The table lists band gaps for 10 crystals of space group I-4m2, calculated with HSE03 in VASP. The calculations used structures previously relaxed with r2SCAN. The mean atomic mass is not a calculated result. It follows from the formula.

| crystal | mean atomic mass (u) | band gap (eV) |
|---|---|---|
| LaNbGe2O8 | 42.09 | 3.6 |
| Pb5TeSe2S2 | 138.57 | 0.5 |
| LaNbSi2O8 | 34.66 | 3.4 |
| AlIn2As2N | 70.08 | 0.0 |
| Zn5TeSe2S2 | 67.66 | 2.0 |
| Hg5TeSe2S2 | 135.26 | 0.0 |
| AlIn2Bi2P | 117.59 | 0.0 |
| Cd5TeSe2S2 | 91.17 | 1.2 |
| AlSb2As2N | 72.39 | 0.0 |
| LaNbSiGeO8 | 38.38 | 3.5 |

- A higher mean atomic mass tends to go with a smaller band gap in this set.
- The trend breaks for Pb5TeSe2S2 and AlIn2As2N. Although the mean atomic mass of Pb5TeSe2S2 is higher, at 138.57 u against 70.08 u, its band gap of 0.5 eV is larger than the 0.0 eV of AlIn2As2N.
- Down one group, with only one element changed, the band gap falls at each step: Zn5TeSe2S2 2.0 eV, Cd5TeSe2S2 1.2 eV, Hg5TeSe2S2 0.0 eV.
- The 3 crystals that contain niobium have a mean band gap of 3.5 eV, the others one of 0.5 eV.